Listed below are the calculated maximum gap near the Fermi level and maximum atomic spin moment of 10 point defects in crystals that contain silicon. All values come from PBE0@PBE calculations carried out in GPAW 26.7.0. Before these calculations, the structures were relaxed with PBEsol.

```
crystal,crystal structure,defect,max. gap near the Fermi level (eV),max. spin moment of an atom (μB)
Zr3Si3N8,R3,"N vacancy (next to 1 Si), cell of 27 atoms",1.800,0.196
Y2Si2O7,C2/m,"Sb-doped, cell of 33 atoms",2.622,0.172
Si2GeN4,Pm,"C-doped, cell of 28 atoms",2.755,0.237
Hf2SiGeO8,I-4m2,12.5% N,2.983,0.277
Si5GeN8,Pm,"C-doped, cell of 28 atoms",3.067,0.224
Si3GeO8,C2,"Si vacancy (site 2 of 2), cell of 47 atoms",3.244,0.543
Si2GeO6,C2,"H interstitial, cell of 37 atoms",3.338,0.239
SiO2,P4_12_12,"Si vacancy, cell of 23 atoms",3.721,0.566
SnSiO4,Cmmm,"N-doped, cell of 24 atoms",3.961,0.308
Zr2HfSiO8,I-4,"Zr vacancy (4-fold site), cell of 23 atoms",4.042,0.399
```

As a general tendency, the maximum gap near the Fermi level is larger where the maximum atomic spin moment is larger. The tendency does not hold for every pair. For the Si vacancy in Si3GeO8, the maximum atomic spin moment is larger than for N-doped SnSiO4 (0.543 μB and 0.308 μB), but the maximum gap near the Fermi level is smaller (3.244 eV and 3.961 eV).

The maximum atomic spin moment is largest for the Si vacancy in SiO2, at 0.566 μB, and smallest for Sb-doped Y2Si2O7, at 0.172 μB. Separating the 7 crystals that contain oxygen from the rest gives a mean maximum atomic spin moment of 0.358 μB for the former and 0.219 μB for the latter.